This brief covers 7 point defects in crystals that contain tellurium. The outward shift of the neighbours and maximum shift of a host atom in the table come from my CHGNet 0.3.0 calculations in the chgnet package.

| crystal | crystal structure | defect | mean outward shift of neighbours (Å) | max. shift of a host atom (Å) |
|---|---|---|---|---|
| Zn6TeSeS4 | P3m1 | Zn vacancy (site 4 of 6), cell of 35 atoms | -0.19 | 0.297 |
| Ge2TeS | Pm | Te vacancy, +0.8% biaxial strain in the (001) plane, cell of 31 atoms | -0.25 | 0.859 |
| MgTe | wurtzite | Mg vacancy, −0.5% biaxial strain in the (0001) plane, cell of 35 atoms | 0.03 | 0.079 |
| Bi4Te3Se3 | – | Te-on-Se antisite (3-fold site), sheet, cell of 20 atoms | -0.01 | 0.035 |
| HgCdTe2 | R3m | Cd vacancy, cell of 27 atoms | 0.00 | 0.227 |
| Al3Ga2InTe6 | – | Al-on-Ga antisite, sheet, cell of 36 atoms | 0.05 | 0.373 |
| MgZn2Te3 | P3m1 | Zn-on-Te antisite (site 5 of 6), cell of 36 atoms | -0.01 | 0.057 |

The Al-on-Ga antisite in Al3Ga2InTe6 has the largest outward shift of the neighbours here (0.05 Å), while the Te vacancy in Ge2TeS has the smallest (-0.25 Å). Sorting by outward shift of the neighbours does not bring the maximum shift of a host atom into any recognisable order.